# The band gap, formation energy and mean nearest-neighbour distance of crystals of space group P312

My calculations with PBE in VASP gave the band gap, formation energy and mean nearest-neighbour distance of the 6 crystals of space group P312 shown in the table.

```
crystal   band gap (eV)  formation energy (eV/atom)  mean nearest-neighbour distance (Å)
Nb6CN2             0.00                     -0.7836                                 2.18
NbAl10W            0.00                     -0.1963                                 2.77
MnCdTe2            0.00                     -0.1480                                 2.94
TaPbAsO6           1.49                     -1.8661                                 1.97
LaTiBiO6           1.64                     -2.3429                                 2.06
Si3GeO8            4.24                     -2.4955                                 1.64
```

- The mean nearest-neighbour distance ranges from 1.64 Å for Si3GeO8 to 2.94 Å for MnCdTe2.
- In general I found that a larger mean nearest-neighbour distance goes together with a higher formation energy, but not in every case.
- For LaTiBiO6 and TaPbAsO6, the relation is reversed. The mean nearest-neighbour distance of LaTiBiO6 is larger (2.06 Å against 1.97 Å), but its formation energy is lower (-2.3429 eV/atom against -1.8661 eV/atom).